Listed below are 16 point defects in crystals that contain strontium with their maximum gap near the Fermi level, defect formation energy and outward shift of the neighbours. All values were computed with PBE using the unnamed plane-wave code.

| crystal | crystal structure | defect | max. gap near the Fermi level (eV) | defect formation energy (eV) | mean outward shift of neighbours (Å) |
|---|---|---|---|---|---|
| SrCa2F6 | I4/mmm | F vacancy (10-fold site), cell of 35 atoms | 5.410 | 6.5 | 0.00 |
| BaSrHf2O6 | Cmmm | Hf vacancy, cell of 29 atoms | 3.615 | 16.2 | 0.13 |
| SrMoO4 | I4_1/a | Sr vacancy, cell of 23 atoms | 3.468 | 10.8 | 0.12 |
| Sr3LiSbO6 | R-3c | Sr vacancy, cell of 43 atoms | 3.226 | 8.2 | 0.15 |
| Sr3As2O8 | R-3m | O vacancy (2-fold site), cell of 51 atoms | 3.169 | 2.6 | -0.26 |
| SrWO4 | I4_1/a | O vacancy, cell of 23 atoms | 2.509 | 5.4 | 0.07 |
| BaSrHfTiO6 | F-43m | Sr-on-Ba antisite, cell of 40 atoms | 2.473 | -0.1 | -0.03 |
| SrTiO3 | I4/mcm | Sr vacancy, cell of 39 atoms | 1.942 | 8.3 | 0.07 |
| SrSe | rock salt | Se vacancy, cell of 31 atoms | 1.777 | 4.6 | -0.01 |
| SrCeO3 | P3m1 | Sr vacancy, cell of 44 atoms | 1.709 | 8.5 | 0.13 |
| Sr2TiSnO6 | I4/m | O vacancy (4-fold site), cell of 29 atoms | 1.675 | 3.6 | -0.05 |
| Sr2VGaO6 | Fm-3m | Ga-on-V antisite, cell of 40 atoms | 1.438 | 5.5 | 0.08 |
| SrCdAg4O4 | C2 | O vacancy (4-fold site), cell of 29 atoms | 0.659 | 1.9 | -0.20 |
| SrMn2O4 | I4_1/a | O vacancy (site 2 of 2), cell of 27 atoms | 0.564 | 3.7 | -0.05 |
| SrLiN | P4_2/mmc | N vacancy, cell of 23 atoms | 0.469 | 2.2 | 0.12 |
| Ba2Sr2RuMoO8 | Amm2 | Ba vacancy (site 1 of 2), cell of 27 atoms | 0.265 | 4.4 | 0.06 |

- A larger outward shift of the neighbours mostly goes with a higher defect formation energy in these crystals.
- An exception is the N vacancy in SrLiN: its outward shift of the neighbours is larger than that of the F vacancy in SrCa2F6 (0.12 Å against 0.00 Å), yet its defect formation energy is lower (2.2 eV against 6.5 eV).
- Another exception concerns the Sr vacancy in Sr3LiSbO6 and the Sr vacancy in SrMoO4. Although the Sr vacancy in Sr3LiSbO6 has a larger outward shift of the neighbours than the Sr vacancy in SrMoO4 (0.15 Å against 0.12 Å), its defect formation energy is lower: 8.2 eV against 10.8 eV.
- Extremes of outward shift of the neighbours: maximum 0.15 Å (the Sr vacancy in Sr3LiSbO6), minimum -0.26 Å (the O vacancy in Sr3As2O8).